A comparison of mean nearest-neighbour distance and formation energy among crystals that contain rhenium

The table below lists the mean nearest-neighbour distance and formation energy of 18 crystals that contain rhenium, calculated with rev-vdW-DF2 in VASP 6.6.1. Unlike the other columns, the mean atomic mass comes from the formula alone, not from the calculations.

| crystal | mean atomic mass (u) | mean nearest-neighbour distance (Å) | formation energy (eV/atom) |
|---|---|---|---|
| ReMo3Te3S5 (Pm) | 85 | 2.4891 | -0.54 |
| ReWTe4 (P-3m1) | 147 | 2.7213 | 0.09 |
| ReWTe4 (P-6m2) | 147 | 2.7208 | 0.09 |
| ReWS4 (Cm) | 83 | 2.4002 | -0.68 |
| Re4Se5S3 (Cm) | 103 | 2.4497 | -0.29 |
| Re2Mo2Se7S (Cm) | 96 | 2.4945 | -0.47 |
| Re4Te5SeS2 (Pm) | 127 | 2.5309 | -0.08 |
| ReMo3Te2SeS5 (Pm) | 81 | 2.4722 | -0.62 |
| ReSnTe3S (P3m1) | 120 | 2.9070 | 0.02 |
| ReMo3Se3S5 (Pm) | 73 | 2.4341 | -0.74 |
| ReGeSe2S2 (P3m1) | 80 | 2.4639 | -0.15 |
| Re4Te5Se3 (P3m1) | 135 | 2.6180 | 0.13 |
| ReMoSn2Se8 (P3m1) | 96 | 2.6547 | -0.17 |
| Re3WTe5Se3 (P3m1) | 135 | 2.6399 | 0.06 |
| Re3Ge (Pm-3n) | 158 | 2.5326 | 0.51 |
| Re4Te2SeS5 (P3m1) | 103 | 2.4665 | -0.20 |
| TiReS4 (P-3m1) | 60 | 2.4124 | -0.87 |
| TaReSe4 (P2/m) | 114 | 2.5596 | -0.45 |

Crystals with a higher formation energy tend to have a higher mean atomic mass as well, though not without exceptions. The trend has exceptions. ReGeSe2S2 has a higher formation energy than Re2Mo2Se7S (-0.15 eV/atom against -0.47 eV/atom), yet its mean atomic mass, 80 u, is lower than that of Re2Mo2Se7S, 96 u. ReMoSn2Se8 and TaReSe4 also go against the tendency: ReMoSn2Se8 has the higher formation energy (-0.17 eV/atom against -0.45 eV/atom), yet its mean atomic mass is lower than that of TaReSe4 (96 u against 114 u).